Listed here are 19 crystals of three elements with their minimum optical phonon frequency and bulk modulus. The values were calculated with MACE-MPA-0, using MACE.

\begin{tabular}{lrrr}
\hline
crystal & structure & min. optical phonon at Γ (cm⁻¹) & bulk modulus (GPa) \\
\hline
SnSiO3 & cubic perovskite & -83 & 185.0 \\
MgHg3Se4 & Pm & 19 & 40.0 \\
Sc2Ge2Te5 & Cm & 22 & 30.1 \\
Zr3Ge4Sn & P-43m & 29 & 53.7 \\
GaInSb2 & C222 & 30 & 47.4 \\
CsHgCl3 & cubic perovskite & 37 & 29.8 \\
SrPbO2 & P-3m1 & 38 & 76.7 \\
Mg3B2Se6 & Pnnm & 48 & 45.8 \\
Hf5CO4 & R-3m & 53 & 252.3 \\
Al5CuRu4 & P-6m2 & 54 & 156.1 \\
Fe3Co4Pt & Cmmm & 67 & 204.4 \\
MnFe4Pd5 & P2/m & 81 & 160.1 \\
ZnTeO4 & P2/c & 87 & 115.6 \\
Y3AlN4 & R-3m & 95 & 172.2 \\
Co2Ir2Ru & I4/mmm & 98 & 294.3 \\
Hf3Nb3C5 & Cm & 124 & 239.7 \\
VWN2 & Imm2 & 162 & 334.7 \\
Co2NiGe & Heusler & 176 & 224.8 \\
Al2CoRu & Heusler & 220 & 202.5 \\
\hline
\end{tabular}

As a rule, though not without exceptions, the crystals whose minimum optical phonon frequency is higher also have the higher bulk modulus. The tendency does not hold for Mg3B2Se6 and SnSiO3. With a minimum optical phonon frequency of 48 cm⁻¹, Mg3B2Se6 exceeds SnSiO3 (-83 cm⁻¹), while its bulk modulus of 45.8 GPa is lower than the 185.0 GPa of SnSiO3. Splitting the table gives a mean bulk modulus of 231.5 GPa for the 4 crystals that contain cobalt and of 129.3 GPa for all others.

In the table of phonon frequencies, a negative value denotes an imaginary frequency, which indicates that the structure is not stable in this form.